### Crystals of four elements, with maximum atomic spin moments

Given below are maximum atomic spin moments of 11 crystals of four elements, as calculated with PBEsol using VASP. No calculation was needed for the mean atomic mass, which follows directly from the formula. Whether each of these crystals can be made is not shown by such calculations, and some are known only on paper.

| crystal | structure | mean atomic mass (u) | max. spin moment of an atom (μB) |
|---|---|---|---|
| NaZr2FeO6 | Amm2 | 36 | 3.89 |
| MnFe2NiB2 | Fmm2 | 41 | 2.10 |
| HfTi2MoO8 | C2/m | 42 | 1.29 |
| MnNiPd2O4 | P2/m | 49 | 2.69 |
| Hf2NbVO8 | C222 | 52 | 1.74 |
| Sr2PrSbO6 | Fm-3m | 53 | 1.78 |
| LaFeSb2O6 | R3 | 53 | 3.91 |
| LaNdCrO4 | I4mm | 57 | 3.34 |
| LaV2PbO5 | P4/mmm | 59 | 1.06 |
| TiAlBi2O6 | I4mm | 59 | 0.32 |
| InFe3CoIr3 | Pmmm | 115 | 2.93 |

The maximum atomic spin moment ranges from 0.32 μB for TiAlBi2O6 to 3.91 μB for LaFeSb2O6. In this table, the mean atomic mass does not follow the maximum atomic spin moment in any clear way.